## Summary of maximum atomic spin moment and change in volume per atom for point defects in crystals that contain hafnium

For 6 point defects in crystals that contain hafnium we calculated the maximum atomic spin moment and change in volume per atom with PBEsol in VASP. The values are set out in the following table.

```
crystal     crystal structure                      defect  max. spin moment of an atom (μB)  change in volume (%)
Hf3Si3N8                   C2  In-doped, cell of 28 atoms                              0.15                  4.59
HfTiO4               P2_12_12  Ta-doped, cell of 24 atoms                              0.26                  0.00
Hf5GeN8                    Pm                     6.25% C                              0.37                  1.11
HfTiAl4O10               Amm2                        5% N                              0.42                  0.26
Hf2SiGeO8                 I-4  Nb-doped, cell of 24 atoms                              0.75                 -0.61
Hf3InN4                 Pm-3m  Mn-doped, cell of 32 atoms                              3.53                 -1.90
```

The data suggest that the maximum atomic spin moment is generally smaller for crystals with a larger change in volume per atom. This does not hold for every pair. Hf5GeN8 with 6.25% C has the larger change in volume per atom (1.11 % against 0.00 % for Ta-doped HfTiO4), yet its maximum atomic spin moment is larger: 0.37 μB against 0.26 μB. The change in volume per atom ranges from -1.90 % for Mn-doped Hf3InN4 to 4.59 % for In-doped Hf3Si3N8.